Computed volume per atom, Debye temperature and Poisson's ratio of crystals that contain tantalum

The table lists the volume per atom, Debye temperature and Poisson's ratio of 12 crystals that contain tantalum. All values were calculated with SevenNet-l3i5 in SevenNet 0.13.0.

```
crystal      structure  volume per atom (Å³)  elastic Debye temperature (K)  Poisson's ratio
TaNbB4            Immm                 9.316                          630.3            0.283
NaLiTa2O6         Cmmm                11.959                          552.8            0.207
TaNbC2            Pmma                11.346                          544.9            0.294
Sr2TaFeO6       P4/mmm                13.082                          516.8            0.257
Hf2TiTaO8         P2/m                12.137                          454.6            0.311
HfTa4NbSi12       I222                14.914                          434.7            0.296
TaW3Si6Ge2        C2/m                14.403                          411.8            0.314
Sr2CaTa3O9      P4/mmm                13.308                          389.5            0.365
Ta3Nb3Fe7          R3m                14.124                          341.4            0.348
TaAs            I4_1md                17.671                          314.6            0.330
ScTaO4          Pmn2_1                19.911                          304.2            0.396
TaFe2W         Heusler                13.995                          198.3            0.440
```

In most pairs of crystals, the one with the higher Debye temperature had the smaller volume per atom. An example that did not follow was HfTa4NbSi12 against TaFe2W. The Debye temperature was 434.7 K for HfTa4NbSi12 and 198.3 K for TaFe2W, yet the volume per atom of HfTa4NbSi12 (14.914 Å³) was larger than that of TaFe2W (13.995 Å³). Of all entries, ScTaO4 had the largest volume per atom, at 19.911 Å³, and TaNbB4 the smallest, at 9.316 Å³.